# Minimum optical phonon frequency, mean nearest-neighbour distance and maximum zone-centre phonon frequency without LO shift for crystals of space group P-6m2

Set: 8 crystals of space group P-6m2. Quantities: minimum optical phonon frequency, mean nearest-neighbour distance and maximum zone-centre phonon frequency without LO shift. Source: PET-OMat-S calculations in UPET 0.3.1.

| crystal | min. optical phonon at Γ (cm⁻¹) | mean nearest-neighbour distance (Å) | max. phonon at Γ, no LO shift (cm⁻¹) |
|---|---|---|---|
| RuMoN2 | -207.5 | 2.148 | 628.65 |
| ScHg2Se3F | -63.3 | 2.701 | 272.08 |
| K3Ag3Bi2 | -65.8 | 3.116 | 192.91 |
| InCu2Ag3 | 43.0 | 2.763 | 193.29 |
| Y2MoN2O2 | -84.6 | 2.188 | 605.05 |
| YAlN2 | -330.8 | 2.161 | 638.72 |
| BaCaMn2O6 | -137.1 | 2.101 | 658.91 |
| TiTa4N5 | 74.2 | 2.213 | 613.33 |

Of all entries, TiTa4N5 shows the highest minimum optical phonon frequency, 74.2 cm⁻¹. At the other end is YAlN2, with -330.8 cm⁻¹. In most cases, where the minimum optical phonon frequency is higher, the mean nearest-neighbour distance is larger. Compare TiTa4N5 and K3Ag3Bi2. TiTa4N5 has the higher minimum optical phonon frequency, 74.2 cm⁻¹ against -65.8 cm⁻¹. Its mean nearest-neighbour distance, 2.213 Å, is still smaller than the 3.116 Å of K3Ag3Bi2. Likewise, BaCaMn2O6 does not follow the tendency when set against YAlN2. Its minimum optical phonon frequency is -137.1 cm⁻¹, while YAlN2 has -330.8 cm⁻¹. So BaCaMn2O6 has the higher minimum optical phonon frequency. Its mean nearest-neighbour distance of 2.101 Å is still smaller than the 2.161 Å of YAlN2.

A negative frequency in this table stands for an imaginary frequency. An imaginary frequency means that the structure is not stable in this form.